PBEsol calculations performed in VASP 6.6.1 provide the band gap, volume per atom and density of the 6 crystals of space group I-4 that contain arsenic collected here.

| crystal | band gap (eV) | volume per atom (Å³) | density (g/cm³) |
|---|---|---|---|
| InAsS4 | 1.69 | 25.10 | 3.51 |
| GaAsS4 | 1.51 | 23.18 | 3.26 |
| AlAsS4 | 1.43 | 23.29 | 2.73 |
| MgGa2SiAs4 | 0.47 | 23.09 | 4.42 |
| MgHgGePbAs4 | 0.00 | 27.11 | 6.16 |
| ZnCdSn2As4 | 0.00 | 26.52 | 5.60 |

A larger band gap is, for most entries, accompanied by a lower density. InAsS4 and AlAsS4 run counter to this tendency. With 1.69 eV, InAsS4 has a larger band gap than AlAsS4 with 1.43 eV, but a higher density: 3.51 g/cm³ compared with 2.73 g/cm³. Replacing one element successively by those below it in its group raises the density at each step (AlAsS4 2.73 g/cm³, GaAsS4 3.26 g/cm³, InAsS4 3.51 g/cm³).

Calculations of this kind do not show whether all of these crystals can be made, and some of them exist only on paper.